## Crystals of the CsCl type and their elastic constant C12, mean nearest-neighbour distance and elastic constant C11

The table holds 13 crystals of the CsCl type. It lists their elastic constant C12, mean nearest-neighbour distance and elastic constant C11. GPAW was used to compute these with r2SCAN.

```
crystal	C12 (GPa)	mean nearest-neighbour distance (Å)	C11 (GPa)
CsBr	8	3.7470	31
LiHg	30	2.8706	48
LaZn	38	3.2500	72
YZn	48	3.0837	101
InAg	71	2.9924	56
ScCo	80	2.6875	226
ZrZn	95	2.8771	154
HfZn	109	2.8432	160
ZnCu	127	2.5354	142
AlNi	153	2.4822	231
AlRu	159	2.5899	344
WMo	178	2.7389	516
GaCo	180	2.4697	289
```

CsBr has the largest mean nearest-neighbour distance in the table, at 3.7470 Å. GaCo has the smallest, at 2.4697 Å. The elastic constant C12 mostly falls as the mean nearest-neighbour distance grows. A few crystals may break this pattern.

Compare WMo with ZnCu. The mean nearest-neighbour distance is larger for WMo, at 2.7389 Å against 2.5354 Å. The elastic constant C12 of WMo, 178 GPa, is nevertheless higher than that of ZnCu, 127 GPa. Compare LiHg with HfZn. Their mean nearest-neighbour distances are close, 2.8706 Å and 2.8432 Å. Their elastic constants C12 are not, 30 GPa and 109 GPa.